Table of elastic constant C11 and product of resistivity and mean free path for crystals that contain silicon

This table holds 8 crystals that contain silicon. Its columns give the elastic constant C11 and product of resistivity and mean free path. All values came from PBE calculations in VASP.

```
crystal,structure,C11 (GPa),resistivity × mean free path (×10⁻¹⁶ Ω m²)
MgNi3Si,Pm-3m,270.41,15.014
RuSi,CsCl type,496.86,16.620
ZrNiRuSi2,I-4m2,279.20,12.601
ZrVSi2,R-3m,201.12,11.772
TaSiC2,P-4m2,344.62,10.797
HfPtRuSi2,I-4m2,303.03,13.349
Ru2SiAs,Heusler,338.29,9.038
ZrNiPtSi2,I-4m2,230.70,10.541
```

The elastic constant C11 ranged from 201.12 GPa for ZrVSi2 to 496.86 GPa for RuSi. In these crystals, the elastic constant C11 did not follow the product of resistivity and mean free path in any clear way. The mean elastic constant C11 was 237.01 GPa for the 3 crystals that contain zirconium. It was 350.64 GPa for all other crystals.